## Calculated work function and density of states near the Fermi level for films with (100) faces

Scope: 13 films with (100) faces. Quantities: work function and density of states near the Fermi level. All were calculated with r2SCAN in the unnamed code. The input structures had already been relaxed using PBEsol.

<table>
<tr><th>crystal</th><th>crystal structure</th><th>film</th><th>work function (eV)</th><th>DOS within 0.2 eV of the Fermi level (states/eV per atom)</th></tr>
<tr><td>HfTa4C5(100)</td><td>C2/m</td><td>18.2 Å</td><td>4.463</td><td>0.298</td></tr>
<tr><td>PtSnTe4(100)</td><td>C2/m</td><td>16.4 Å</td><td>4.625</td><td>0.348</td></tr>
<tr><td>Al4CuIr(100)</td><td>I422</td><td>9.0 Å</td><td>4.300</td><td>0.395</td></tr>
<tr><td>TiWO4(100)</td><td>I-4m2</td><td>3.9 Å</td><td>3.895</td><td>0.441</td></tr>
<tr><td>ThCu2Ge2(100)</td><td>I4/mmm</td><td>4.1 Å</td><td>4.194</td><td>0.519</td></tr>
<tr><td>WGeSn(100)</td><td>C2/m</td><td>8.6 Å</td><td>4.531</td><td>0.525</td></tr>
<tr><td>ScVSn2(100)</td><td>Pmn2_1</td><td>6.4 Å</td><td>3.759</td><td>0.639</td></tr>
<tr><td>Ni3Sn2(100)</td><td>Pnma</td><td>7.1 Å</td><td>4.609</td><td>0.724</td></tr>
<tr><td>CoGe(100)</td><td>C2/m</td><td>5.7 Å</td><td>4.477</td><td>0.730</td></tr>
<tr><td>YMnAl(100)</td><td>P4/nmm</td><td>8.4 Å</td><td>3.651</td><td>0.788</td></tr>
<tr><td>Co4Pd3(100)</td><td>C2/m</td><td>15.6 Å</td><td>4.550</td><td>0.816</td></tr>
<tr><td>ZrHfN(100)</td><td>Pmn2_1</td><td>4.9 Å</td><td>3.437</td><td>0.865</td></tr>
<tr><td>PdPtW(100)</td><td>Imm2</td><td>4.1 Å</td><td>4.932</td><td>0.890</td></tr>
</table>

The work function does not follow the density of states near the Fermi level in any clear way in this set. The work function of PdPtW(100) is the largest in the set (4.932 eV). The work function of ZrHfN(100) is the smallest (3.437 eV).